Density and mean nearest-neighbour distance of crystals of space group Pmm2

I calculated the density and mean nearest-neighbour distance of 14 crystals of space group Pmm2 with PET-OMat-S. The program used was UPET 0.3.1. The results are collected in the table. Unlike the other values, the mean atomic mass is not a result of the calculations. It is taken from the formula.

```
crystal       density (g/cm³)  mean atomic mass (u)  mean nearest-neighbour distance (Å)
BaTiTe2H2               5.979                  73.7                                2.362
Nb4Zn3Ga6Si3            7.150                  66.9                                2.641
Si7Ge                   2.691                  33.7                                2.372
Co2RhIr                13.628                 103.2                                2.561
Cd3HgSe2S2              5.595                  95.0                                2.613
Ba2NbAlO6               6.110                  49.1                                2.163
Co6NiPd                 9.397                  64.8                                2.465
Co7PtSi4                8.764                  60.0                                2.327
TaCo2Ni                11.880                  89.4                                2.466
Co3Au3Sn2              12.587                 125.6                                2.662
TaNbO5                  5.828                  50.6                                1.898
VNi2Si                  7.031                  49.1                                2.432
ZrHf3                  11.490                 156.7                                3.143
FeNi                    8.457                  57.3                                2.489
```

The largest mean nearest-neighbour distance in the table belongs to ZrHf3 (3.143 Å). The smallest mean nearest-neighbour distance belongs to TaNbO5 (1.898 Å). In most cases, a higher mean atomic mass goes with a larger mean nearest-neighbour distance. The trend does not hold for BaTiTe2H2 and FeNi. BaTiTe2H2 has a mean atomic mass of 73.7 u, while FeNi has 57.3 u. However, BaTiTe2H2 has a mean nearest-neighbour distance of 2.362 Å, which is smaller than the 2.489 Å of FeNi. Some of these crystals exist only on paper. Calculations like ours cannot show whether all of them can be made.